Calculated minimum direct gaps for crystals of three elements

What follows is a table of minimum direct gaps for 10 crystals of three elements, computed with SCAN in VASP 6.6.1. Structures came from an earlier relaxation with r2SCAN+rVV10. Unlike the other columns, the mean atomic mass follows from the formula alone.

```
crystal           minimum direct gap (eV)  mean atomic mass (u)
AlB2N3 (C2/m)                         3.4                 15.10
AlBN2 (P-6m2)                         2.9                 16.45
GeSiC2 (R3m)                          2.4                 31.18
TiPtS4 (P-3m1)                        0.5                 61.86
HfSnS4 (P2/m)                         1.1                 70.91
PtSnS4 (P2/m)                         1.7                 73.67
AlSiTe3 (P-31m)                       1.5                 87.57
ZrHfSe4 (P2/m)                        0.9                 97.60
Sn2TeSe (Pmn2_1)                      0.9                111.00
W3Te4Se2 (P3m1)                       0.3                135.54
```

Crystals with a larger minimum direct gap mostly have a lower mean atomic mass, though not in every case. AlSiTe3 goes against this: its minimum direct gap is larger than that of TiPtS4 (1.5 eV against 0.5 eV), yet its mean atomic mass is higher, 87.57 u against 61.86 u. If you take the 3 crystals that contain aluminium, their minimum direct gap averages 2.6 eV, while the rest come to 1.1 eV. For W3Te4Se2 the minimum direct gap is 0.3 eV, the smallest in the set, whereas AlB2N3 reaches 3.4 eV, the largest.